**Crystals that contain platinum: calculated formation energy, shear modulus and longitudinal speed of sound**

For 13 crystals that contain platinum, we calculated the formation energy, shear modulus and longitudinal speed of sound with PET-OMat-S, using UPET, and the results are collected in the table below.

| crystal | formation energy (eV/atom) | shear modulus (GPa) | longitudinal speed of sound (km/s) |
|---|---|---|---|
| LaPt2Si (R-3m) | -1.028 | 32 | 3.8 |
| Al6NiPt3Ru2 (Cm) | -0.855 | 68 | 5.2 |
| Al4NiPtRu2 (R-3m) | -0.779 | 87 | 5.9 |
| AlPt3 (Cu3Au type) | -0.696 | 78 | 4.4 |
| CoPtIr2Si4 (Pm) | -0.648 | 87 | 5.3 |
| Pd3PtSi4 (Pm) | -0.566 | 59 | 5.2 |
| Al2Ni2PtRu (P4mm) | -0.416 | 65 | 5.2 |
| ZrHfAlPt (F-43m) | -0.384 | 5 | 3.4 |
| Nb2PtIrW4 (Pm) | -0.133 | 106 | 4.9 |
| FeNi4Pd2Pt (P4mm) | -0.052 | 77 | 4.9 |
| Fe4Co2NiPt (Amm2) | -0.039 | 48 | 4.9 |
| HgPt (P4/mmm) | 0.058 | 33 | 3.2 |
| AgPtW2 (Pmm2) | 0.237 | 57 | 4.3 |

The shear modulus ranges from 5 GPa for ZrHfAlPt up to 106 GPa for Nb2PtIrW4. In general, the shear modulus is higher where the longitudinal speed of sound is higher, although the trend is not strict. The trend does not hold for Pd3PtSi4 and AlPt3. Although the longitudinal speed of sound of Pd3PtSi4, 5.2 km/s, is higher than that of AlPt3, 4.4 km/s, its shear modulus is lower, at 59 GPa against 78 GPa. The comparison of Al6NiPt3Ru2 with Nb2PtIrW4 departs from the tendency as well, since Al6NiPt3Ru2 has the higher longitudinal speed of sound, 5.2 km/s compared with 4.9 km/s, while its shear modulus is lower, at 68 GPa against 106 GPa.